### Calculated surface energy and mean nearest-neighbour distance of films that contain tin

LAMMPS calculations with rigid-ion Morse gave the surface energy and mean nearest-neighbour distance of the 7 films that contain tin tabulated below.

| crystal | crystal structure | film | surface energy (J/m²) | mean nearest-neighbour distance (Å) |
|---|---|---|---|---|
| Sc2SnO5(001) | Cmcm | 10.4 Å | 1.38 | 2.006 |
| MgSnO3(0001) | R-3 | 4.8 Å | 0.92 | 1.973 |
| TiSnO4(100) | I-4m2 | 3.8 Å | 1.59 | 1.891 |
| SrSnO3(001) | Pnma | 5.8 Å | 1.56 | 2.075 |
| Ti2GeSnO8(010) | Immm | 9.8 Å | 1.75 | 1.892 |
| SnSiO4(100) | Pmn2_1 | 4.5 Å | 2.11 | 1.701 |
| Ba2Sn3O8(110) | C2/m | 5.7 Å | 1.09 | 2.091 |

Where the mean nearest-neighbour distance is larger, the surface energy is mostly lower. SrSnO3(001) and MgSnO3(0001) run against the tendency. SrSnO3(001) has the larger mean nearest-neighbour distance, 2.075 Å against 1.973 Å, yet the higher surface energy, 1.56 J/m² against 0.92 J/m². The largest mean nearest-neighbour distance belongs to Ba2Sn3O8(110) (2.091 Å), the smallest mean nearest-neighbour distance to SnSiO4(100) (1.701 Å).